Computed substitution energy and change in volume per atom in copper-doped crystals that contain oxygen

In this table you will find 17 copper-doped crystals that contain oxygen. I computed their substitution energy and change in volume per atom with PET-OMat-S, running UPET.

```
crystal    crystal structure                                                                defect  substitution energy (eV)  change in volume (%)
GeO2                    Pbcn                                            Cu-doped, cell of 24 atoms                     4.953                 0.782
ZrHf2TiO8                I-4                                            Cu-doped, cell of 48 atoms                     9.745                 0.498
Mg2ZnCdO4             P4/mmm                                            Cu-doped, cell of 32 atoms                     4.785                 0.397
MgZnO2                  R-3m  Cu-doped, −1.6% biaxial strain in the (0001) plane, cell of 28 atoms                     4.833                 0.227
MgZnCdO3                P3m1    Cu-doped, −1% biaxial strain in the (0001) plane, cell of 24 atoms                     4.738                 0.190
ScZnAlO4                 R3m    Cu-doped, −3% biaxial strain in the (0001) plane, cell of 28 atoms                     2.425                 0.084
Mg2TiGeO6                 R3                                            Cu-doped, cell of 40 atoms                     5.091                 0.046
MgSnO3                   R-3                                            Cu-doped, cell of 40 atoms                     5.180                 0.009
Zn2SiO4                I-42d                                            Cu-doped, cell of 28 atoms                     2.514                −0.085
Mg2Zn3O5                R-3m                                            Cu-doped, cell of 40 atoms                     1.913                −0.093
MgZn3O4                 P3m1                                            Cu-doped, cell of 32 atoms                     4.893                −0.132
Mg2Zn5O7                 R3m                                            Cu-doped, cell of 42 atoms                     2.474                −0.197
SrTiO3                I4/mcm                                            Cu-doped, cell of 40 atoms                     9.284                −0.201
Zn3CdO4                 P3m1                                            Cu-doped, cell of 32 atoms                     2.467                −0.221
Na2ZnGeO4               C2/m                                            Cu-doped, cell of 32 atoms                     1.889                −0.286
ZrHfO4                  P2_1                                            Cu-doped, cell of 24 atoms                    11.305                −1.002
In2O3                   R-3c                                            Cu-doped, cell of 30 atoms                     3.710                −1.947
```

If there is a connection between change in volume per atom and substitution energy in these crystals, the table does not show it clearly. At one end of the range in substitution energy stands Cu-doped ZrHfO4 with 11.305 eV, at the other Cu-doped Na2ZnGeO4 with 1.889 eV. I treat all defects as neutral, with energies referred to atoms exchanged with the pure elements.